I ran EAM calculations in LAMMPS 22 Jul 2025 for 12 crystals of two elements. The table gives the resulting bulk modulus and minimum optical phonon frequency for each of them.

```
crystal  structure  bulk modulus (GPa)  min. optical phonon at Γ (cm⁻¹)
WMo2        I4/mmm               299.8                           163.02
Ag7Au         Pmm2               106.4                            46.58
Ni2Pd       I4/mmm               150.8                           133.11
Ta3W4           R3               254.9                            89.11
Ni3Pd       P4/mmm               155.1                           113.16
WMo6          Fmmm               271.6                            62.33
Fe4Pd       I4/mmm               173.2                           136.16
TiMo4         Fmmm               218.4                            82.30
Fe3Co2        C2/m               184.3                           177.66
TiW6          C2/m               258.6                            84.68
Co3Ag2        R-3m               145.5                            57.25
PdPt5        P-6m2               262.4                            30.89
```

In this table, minimum optical phonon frequency and bulk modulus are not related in any clear way. No crystal in the table has a bulk modulus above that of WMo2 (299.8 GPa) or below that of Ag7Au (106.4 GPa). If I take only the 4 crystals that contain tungsten, the mean bulk modulus is 271.2 GPa. Without them it is 174.5 GPa.